## Mean nearest-neighbour distance, band gap and effective hole mass calculated for crystals that contain tellurium

For 12 crystals that contain tellurium we have calculated the mean nearest-neighbour distance, band gap and effective hole mass with r2SCAN, using VASP, and the results are collected in the following table.

\begin{tabular}{lrrrr}
\hline
crystal & structure & mean nearest-neighbour distance (Å) & band gap (eV) & hole mass (mₑ) \\
\hline
Na2Te & antifluorite & 3.15 & 2.7 & 0.73 \\
ZrRuTe & half-Heusler & 2.73 & 1.4 & 0.70 \\
Mg3TeSeS & P3m1 & 2.56 & 2.1 & 0.54 \\
Mg3Zn2CdTe6 & P3m1 & 2.73 & 1.6 & 0.40 \\
Sr2CaTe3 & P-3m1 & 3.28 & 2.1 & 0.37 \\
Mg3Zn2Cd3Te8 & Pm & 2.73 & 1.6 & 0.35 \\
AlInHgTe2S2 & C2 & 2.46 & 1.2 & 0.34 \\
Cd8TeSe4S3 & P3m1 & 2.60 & 1.2 & 0.31 \\
Sc2Ge2Te4S & Cm & 2.68 & 1.0 & 0.26 \\
AlInAg2Te4 & I-4 & 2.70 & 1.1 & 0.26 \\
Zn5HgTe6 & Cm & 2.66 & 1.3 & 0.20 \\
CdCu2SiTe4 & I-42m & 2.60 & 0.7 & 0.20 \\
\hline
\end{tabular}

The band gap spans a range from 0.7 eV for CdCu2SiTe4 up to 2.7 eV for Na2Te. Crystals with a larger effective hole mass tend to have a larger band gap as well, though the rule is not without exceptions. Exceptions exist, and ZrRuTe and Sr2CaTe3 provide one. Although ZrRuTe has the larger effective hole mass of the two, 0.70 mₑ against 0.37 mₑ, its band gap of 1.4 eV is smaller than that of Sr2CaTe3, 2.1 eV.